Using GPAW 26.7.0 and PBE, I worked out the maximum shift of a host atom and outward shift of the neighbours of 17 point defects in crystals that contain silicon. The results are gathered in the table.

```json
[
  {"crystal": "Si5GeN8", "crystal structure": "Pm", "defect": "Si vacancy (site 4 of 5), cell of 27 atoms", "max. shift of a host atom (Å)": 0.15, "mean outward shift of neighbours (Å)": 0.1},
  {"crystal": "SiGe3", "crystal structure": "P3m1", "defect": "Ge-on-Si antisite (site 1 of 3), cell of 36 atoms", "max. shift of a host atom (Å)": 0.05, "mean outward shift of neighbours (Å)": 0.0},
  {"crystal": "SiGe7", "crystal structure": "R3m", "defect": "Ge-on-Si antisite, cell of 32 atoms", "max. shift of a host atom (Å)": 0.04, "mean outward shift of neighbours (Å)": 0.0},
  {"crystal": "SiC", "crystal structure": "P6_3mc", "defect": "C vacancy (site 2 of 2), cell of 31 atoms", "max. shift of a host atom (Å)": 0.09, "mean outward shift of neighbours (Å)": 0.0},
  {"crystal": "Si5SnC6", "crystal structure": "P3m1", "defect": "C vacancy (site 3 of 6), cell of 35 atoms", "max. shift of a host atom (Å)": 0.19, "mean outward shift of neighbours (Å)": 0.0},
  {"crystal": "SiGe5N8", "crystal structure": "R-3m", "defect": "N vacancy (next to 4 Ge), cell of 27 atoms", "max. shift of a host atom (Å)": 0.16, "mean outward shift of neighbours (Å)": 0.0},
  {"crystal": "Ru4Si3Ge", "crystal structure": "R3", "defect": "Ru vacancy (next to 1 Ge, 6 Ru and 6 Si), cell of 31 atoms", "max. shift of a host atom (Å)": 0.20, "mean outward shift of neighbours (Å)": -0.1},
  {"crystal": "SiGeO4", "crystal structure": "Cmmm", "defect": "O vacancy (next to 2 Ge and 1 Si), cell of 23 atoms", "max. shift of a host atom (Å)": 0.16, "mean outward shift of neighbours (Å)": -0.1},
  {"crystal": "Co3IrSi3Ge", "crystal structure": "R3", "defect": "Ir vacancy, cell of 31 atoms", "max. shift of a host atom (Å)": 0.19, "mean outward shift of neighbours (Å)": -0.1},
  {"crystal": "LaRu2Si2", "crystal structure": "I4/mmm", "defect": "Ru vacancy, cell of 24 atoms", "max. shift of a host atom (Å)": 0.12, "mean outward shift of neighbours (Å)": -0.1},
  {"crystal": "Si2GeSn", "crystal structure": "P-4m2", "defect": "Ge-on-Sn antisite, cell of 32 atoms", "max. shift of a host atom (Å)": 0.13, "mean outward shift of neighbours (Å)": -0.1},
  {"crystal": "Si4Ge", "crystal structure": "Imma", "defect": "Si vacancy (site 2 of 4), cell of 29 atoms", "max. shift of a host atom (Å)": 0.25, "mean outward shift of neighbours (Å)": -0.2},
  {"crystal": "Si9Ge", "crystal structure": "R3m", "defect": "Si vacancy (site 8 of 9), cell of 29 atoms", "max. shift of a host atom (Å)": 0.29, "mean outward shift of neighbours (Å)": -0.2},
  {"crystal": "SiGe", "crystal structure": "Pm", "defect": "Si vacancy (site 1 of 4), cell of 31 atoms", "max. shift of a host atom (Å)": 0.49, "mean outward shift of neighbours (Å)": -0.2},
  {"crystal": "Si8Ge3Sn", "crystal structure": "P3m1", "defect": "Ge vacancy (site 1 of 3), cell of 35 atoms", "max. shift of a host atom (Å)": 0.34, "mean outward shift of neighbours (Å)": -0.3},
  {"crystal": "SiGe3S8", "crystal structure": "C2", "defect": "S vacancy (site 1 of 4), cell of 23 atoms", "max. shift of a host atom (Å)": 0.57, "mean outward shift of neighbours (Å)": -0.3},
  {"crystal": "Si7Ge3", "crystal structure": "Cm", "defect": "Si vacancy (site 1 of 7), cell of 29 atoms", "max. shift of a host atom (Å)": 1.10, "mean outward shift of neighbours (Å)": -0.4}
]
```

The outward shift of the neighbours and the maximum shift of a host atom largely move against each other: the larger the one, the smaller the other, as a rule. The C vacancy in Si5SnC6 and the Ru vacancy in LaRu2Si2 break the pattern. With 0.0 Å, the C vacancy in Si5SnC6 has the larger outward shift of the neighbours (against -0.1 Å for the Ru vacancy in LaRu2Si2), while its maximum shift of a host atom of 0.19 Å is larger than the 0.12 Å of the Ru vacancy in LaRu2Si2. The largest maximum shift of a host atom in the table belongs to the Si vacancy in Si7Ge3, at 1.10 Å, and the smallest to the Ge-on-Si antisite in SiGe7, at 0.04 Å.